Table of minimum direct gaps for crystals that contain selenium

For 6 crystals that contain selenium, the table gives the minimum direct gaps as calculated with LAK in VASP 6.6.1. All structures here are relaxed beforehand with HSE06+D3. The formula fixes the mean atomic mass, so no calculation enters it.

| crystal | structure | mean atomic mass (u) | minimum direct gap (eV) |
|---|---|---|---|
| Sb2Te2Se | C2/m | 116 | 0.341 |
| BiSe2 | C2/m | 122 | 1.327 |
| MoSe2 | P6_3/mmc | 85 | 1.649 |
| MoSe2 | R3m | 85 | 1.725 |
| Se2C | rutile | 57 | 2.587 |
| Se2C | P4_2/mnm | 57 | 2.643 |

Where the minimum direct gap is larger, the mean atomic mass tends to be lower. The tendency fails for BiSe2 against Sb2Te2Se: the minimum direct gap of BiSe2 is larger (1.327 eV versus 0.341 eV), and still its mean atomic mass is higher (122 u versus 116 u). The minimum direct gap is largest for Se2C (P4_2/mnm) and smallest for Sb2Te2Se: 2.643 eV against 0.341 eV.